Table of elastic constant C33, lattice parameter a and maximum zone-centre phonon frequency without LO shift for crystals of space group I-4m2 that contain carbon

The table lists elastic constant C33, lattice parameter a and maximum zone-centre phonon frequency without LO shift for 18 crystals of space group I-4m2 that contain carbon. All values were calculated with PET-OMat-S in UPET 0.3.1.

| crystal | C33 (GPa) | a (Å) | max. phonon at Γ, no LO shift (cm⁻¹) |
|---|---|---|---|
| Si3SnC2 | 145 | 3.065 | 795.15 |
| Si6GeC7 | 366 | 3.117 | 916.62 |
| Si4GeC5 | 359 | 3.126 | 891.11 |
| TiSi4C5 | 340 | 3.132 | 865.26 |
| Si6SnC7 | 344 | 3.159 | 885.34 |
| TaSi2C3 | 336 | 3.160 | 780.01 |
| Si6PbC7 | 327 | 3.177 | 869.06 |
| Si4SnC5 | 331 | 3.185 | 858.24 |
| Ta2Ge2SnC | 109 | 3.836 | 643.02 |
| VMnC | 156 | 3.973 | 755.48 |
| Er2H2C | 93 | 4.104 | 1488.58 |
| Ge2Sn3C | 82 | 4.120 | 419.66 |
| CrMoC | 252 | 4.140 | 782.08 |
| Ti2W2CN | 235 | 4.248 | 770.72 |
| TaMnC | 98 | 4.268 | 792.53 |
| ZrMnC | 193 | 4.409 | 703.29 |
| Ti4CS | 151 | 4.482 | 663.38 |
| Hf4CN2 | 431 | 4.559 | 583.26 |

At 1488.58 cm⁻¹, Er2H2C has the highest maximum zone-centre phonon frequency without LO shift in the table. At the other end stands Ge2Sn3C, with 419.66 cm⁻¹. The maximum zone-centre phonon frequency without LO shift and the lattice parameter a tend to move in opposite directions in this table. Compare Er2H2C with Si3SnC2. The maximum zone-centre phonon frequency without LO shift of Er2H2C is higher: 1488.58 cm⁻¹ against 795.15 cm⁻¹. The lattice parameter a of Er2H2C is larger: 4.104 Å against 3.065 Å. The maximum zone-centre phonon frequency without LO shift falls steadily along Si6GeC7 916.62 cm⁻¹, Si6SnC7 885.34 cm⁻¹, Si6PbC7 869.06 cm⁻¹. In this series one element moves down its group. Compare Si3SnC2 and CrMoC. Their maximum zone-centre phonon frequency without LO shift is almost equal: 795.15 cm⁻¹ and 782.08 cm⁻¹. Their lattice parameter a is not: 3.065 Å and 4.140 Å.